Calculated quantities: effective electron mass, volume per atom and minimum direct gap. Set: 15 crystals of four elements. Method: LDA. Program: Quantum ESPRESSO 7.5.

```
crystal             electron mass (mₑ)  volume per atom (Å³)  minimum direct gap (eV)
MgZnHgTe3 (P3m1)                 0.046                30.886                     0.40
Al3In3As5P (P3m1)                0.050                24.353                     0.47
ZnIn4CdO8 (F-43m)                0.184                12.830                     1.25
CaZnSeS (P3m1)                   0.187                24.890                     1.75
Ba2HfPbO6 (P4/mmm)               0.205                14.483                     0.98
BeCdNCl (P3m1)                   0.215                16.319                     0.50
Al4SbAs2P (R3m)                  0.324                23.177                     0.70
YScAl2N4 (Pmm2)                  0.335                10.426                     0.81
Y2ScInN4 (R-3m)                  0.394                12.732                     1.37
SrLi2GeS4 (I-42m)                0.404                19.612                     1.85
Ca2TiSnO6 (P4/mmm)               0.610                11.863                     2.46
SrCaHf2O6 (Imm2)                 0.642                12.764                     4.15
HfTiPb2O6 (Fm-3m)                0.747                12.617                     2.47
La2ScAlO6 (C2/m)                 0.852                11.605                     4.06
ScInCS (P3m1)                    1.275                19.520                     1.22
```

The data show a tendency for a larger minimum direct gap to go with a larger effective electron mass. The tendency does not hold for ZnIn4CdO8 compared with Al4SbAs2P. Although the minimum direct gap of ZnIn4CdO8 is larger (1.25 eV against 0.70 eV), its effective electron mass, 0.184 mₑ, is smaller than the 0.324 mₑ of Al4SbAs2P.